# Calculated defect formation energy and maximum shift of a host atom of point defects in crystals that contain aluminium

The following 10 point defects in crystals that contain aluminium were calculated with MACE-MPA-0+D3(BJ) in MACE, and the table gives their defect formation energy and maximum shift of a host atom.

```
crystal      crystal structure                                             defect  defect formation energy (eV)  max. shift of a host atom (Å)
AlGaO3                     R-3                        O vacancy, cell of 39 atoms                          6.09                            0.5
Mg2Al3GaO8                  Cm  Ga-on-Al antisite (site 2 of 3), cell of 28 atoms                          3.23                            0.1
GaAlP2                   P-4m2                 P-on-Al antisite, cell of 32 atoms                          2.54                            0.1
Al2GaAs3                 I-4m2                  Ga interstitial, cell of 31 atoms                          1.88                            0.2
ScAlO3                     R3c                Al-on-Sc antisite, cell of 40 atoms                          1.77                            0.2
GaAlAs2                  P-4m2                  Al interstitial, cell of 33 atoms                          1.66                            2.4
Al2Ga4AsP5                Pmm2   Ga-on-P antisite (site 2 of 5), cell of 48 atoms                          1.57                            0.1
Al5GaN6                     Cm                   O interstitial, cell of 37 atoms                          1.18                            0.6
Al2In2SbAs3                R3m                Al-on-Sb antisite, cell of 32 atoms                          1.06                            0.2
Al2SeS                     R3m   Se-on-S antisite (site 2 of 2), cell of 32 atoms                          0.37                            0.1
```

No clear relation between the maximum shift of a host atom and the defect formation energy is apparent in this table. Averaged over the 3 crystals that contain oxygen, the defect formation energy is 3.70 eV, against 1.47 eV for the remaining crystals.

Energies are for neutral defects, with the pure elements as the source and sink of exchanged atoms.